**Computed density of states near the Fermi level, change in volume per atom and distance to the site's neighbours for point defects in crystals that contain zirconium**

We calculated the density of states near the Fermi level, change in volume per atom and distance to the site's neighbours of 13 point defects in crystals that contain zirconium with PBE, using Quantum ESPRESSO, and collected the results in the table below.

```
crystal     crystal structure                      defect  DOS within 0.4 eV of the Fermi level (states/eV per atom)  change in volume (%)  mean distance to neighbours (Å)
Zr3CN                     R3c                     12.5% S                                                      0.586                 1.762                           2.4806
LiYZrHf                  P3m1                      25% Ta                                                      1.094                -1.941                           3.1604
ZrHfC2                 P4/mmm   N-doped, cell of 32 atoms                                                      0.153                -0.400                           2.3399
ZrAs2                    Pnma                    6.25% Ge                                                      0.226                -0.213                           2.8708
ZrHf                     R-3m                    12.5% Sc                                                      1.502                 0.105                           3.1958
ZrHfTiN3                 I4mm                     16.7% O                                                      0.378                 0.253                           2.2963
ZrAlN2                  P-3m1                       25% C                                                      0.213                 4.014                           2.2143
Zr3TiN4                 Pm-3m  Hf-doped, cell of 32 atoms                                                      0.362                 1.002                           2.2674
ZrTiN2                 P4/mmm   B-doped, cell of 32 atoms                                                      0.417                 1.205                           2.2338
ZrTiN                    Cmmm                       25% O                                                      0.558                -0.128                           2.2301
Li2ZrRh4Bi               R-3m                      25% Ag                                                      0.440                 6.719                           3.0564
Zr3MoN4                 P-6m2  Hf-doped, cell of 32 atoms                                                      0.529                -0.180                           2.2515
Zr2HfTiN4                Pmm2                    12.5% Bi                                                      0.351                 2.697                           2.3674
```

The change in volume per atom and the distance to the site's neighbours show no clear relation in this table. Li2ZrRh4Bi with 25% Ag has the largest change in volume per atom in the table, at 6.719 %. LiYZrHf with 25% Ta has the smallest change in volume per atom, at -1.941 %.